Results for crystals of three elements: volume per atom, Fermi velocity and density of states near the Fermi level

I've put the volume per atom, Fermi velocity and density of states near the Fermi level of 10 crystals of three elements into the table below. The figures come from rev-vdW-DF2 calculations run in VASP 6.6.1.

| crystal | structure | volume per atom (Å³) | mean Fermi velocity (×10⁵ m/s) | DOS within 0.2 eV of the Fermi level (states/eV per atom) |
|---|---|---|---|---|
| BSbN2 | R3m | 10.8 | 4.794 | 0.2 |
| CrCdO2 | P4/mmm | 12.1 | 2.353 | 0.6 |
| GaCuO2 | P4mm | 12.6 | 5.228 | 0.4 |
| GaMo2C | R3m | 13.1 | 4.461 | 0.5 |
| Co2SeS | P4mm | 16.4 | 2.325 | 1.1 |
| BeSiAs2 | P-6m2 | 18.0 | 6.806 | 0.5 |
| HfTeO | P3m1 | 19.7 | 3.151 | 0.3 |
| ZnTe2C | R3m | 22.1 | 4.716 | 0.4 |
| CdTe2C | R3m | 24.1 | 4.682 | 0.5 |
| HgBiS2 | P3m1 | 31.3 | 4.330 | 0.4 |

The volume per atom does not follow the Fermi velocity in any clear way in this set. The Fermi velocity hardly differs between BSbN2 (4.794 ×10⁵ m/s) and ZnTe2C (4.716 ×10⁵ m/s), whereas the volume per atom does: 10.8 Å³ for BSbN2, 22.1 Å³ for ZnTe2C.